## Calculated change in volume per atom, substitution energy and distance to the site's neighbours of cadmium-doped crystals

In the following table I have gathered the change in volume per atom, substitution energy and distance to the site's neighbours of 10 cadmium-doped crystals, which were obtained from MACE-MPA-0 calculations carried out in MACE 0.3.16.

```
crystal      crystal structure                      defect  change in volume (%)  substitution energy (eV)  mean distance to neighbours (Å)
Al2SiO5                    P-1  Cd-doped, cell of 32 atoms                  4.86                       6.9                           2.2020
AlN                zinc blende  Cd-doped, cell of 32 atoms                  1.83                       4.9                           2.1844
SrLiSbS3                P2_1/c  Cd-doped, cell of 24 atoms                 -0.14                       1.4                           2.6700
Y2InN3                  I4/mmm  Cd-doped, cell of 30 atoms                  0.61                       0.7                           2.5457
InS                       Pnnm  Cd-doped, cell of 32 atoms                 -0.63                       0.4                           2.6625
GaInAsP                   P3m1  Cd-doped, cell of 32 atoms                 -0.12                       0.3                           2.6008
Ga2In2SbAs3                 Pm  Cd-doped, cell of 32 atoms                 -0.20                       0.2                           2.7087
BaIn9Ir2                P6/mmm  Cd-doped, cell of 24 atoms                 -0.22                       0.1                           3.1945
Ba2ZnSb2                  Ibam  Cd-doped, cell of 30 atoms                  1.03                       0.1                           2.9185
In                         bcc  Cd-doped, cell of 32 atoms                 -0.35                       0.1                           3.2451
```

The substitution energy and the distance to the site's neighbours appear to be inversely linked, since a higher substitution energy generally comes with a smaller distance to the site's neighbours in this set. Cd-doped SrLiSbS3 does not follow this trend, however: its substitution energy is higher than that of Cd-doped GaInAsP (1.4 eV against 0.3 eV), yet its distance to the site's neighbours, 2.6700 Å, is larger than the 2.6008 Å of Cd-doped GaInAsP. The 6 crystals that contain indium have a mean substitution energy of 0.3 eV, compared with 3.3 eV for the rest. All defects considered here are neutral, and their energies refer to atoms exchanged with the pure elements.